This table covers 6 films that contain germanium. The columns give band gap and ionisation energy, calculated with PBEsol using VASP 6.6.1. The crystal structures were relaxed beforehand with PBE.

| crystal | crystal structure | film | band gap (eV) | ionisation energy (eV) |
|---|---|---|---|---|
| Si3Ge(11-20) | P3m1 | 11.7 Å, H-capped | 1.05 | 4.529 |
| SiGe(110) | zinc blende | 7.9 Å, H-capped | 1.17 | 4.580 |
| GeSn(110) | zinc blende | 6.6 Å, H-capped | 0.82 | 4.641 |
| SiGe2Sn(110) | I-42d | 4.2 Å, H-capped | 1.75 | 4.967 |
| SiGeO4(001) | P2_1/c | 9.4 Å | 2.48 | 7.192 |
| GeO2(0001) | P3_221 | 9.6 Å | 3.23 | 8.284 |

The largest band gap belongs to GeO2(0001). The smallest belongs to GeSn(110). On the whole, the ionisation energy follows the band gap upward. Si3Ge(11-20) and GeSn(110) go against the tendency. The band gap is larger for Si3Ge(11-20), at 1.05 eV against 0.82 eV. Its ionisation energy is still lower, at 4.529 eV against 4.641 eV.